Debye temperature and mean nearest-neighbour distance of crystals of space group R-3c: calculated values

In the table, calculated values of the Debye temperature and mean nearest-neighbour distance are given for 10 crystals of space group R-3c. The calculations were performed with UPET at the PET-MAD-S 1.6 level.

```
crystal,elastic Debye temperature (K),mean nearest-neighbour distance (Å)
SeO3,802.6,1.807
WO3,386.7,1.898
MgSiO3,669.5,1.683
TeO3,600.1,1.932
Al2Te3,223.6,2.782
Al2Se3,361.1,2.527
Al2O3,1015.1,1.857
MgGeO3,577.9,1.786
TaAgO3,429.4,2.073
ScBSe3,321.6,2.106
```

The extremes of the Debye temperature are given by Al2O3 with 1015.1 K at the upper end and by Al2Te3 with 223.6 K at the lower end. Crystals with a higher Debye temperature tend to have a smaller mean nearest-neighbour distance. Al2O3 goes against this: its Debye temperature is higher than that of MgSiO3 (1015.1 K against 669.5 K), yet its mean nearest-neighbour distance is larger (1.857 Å against 1.683 Å).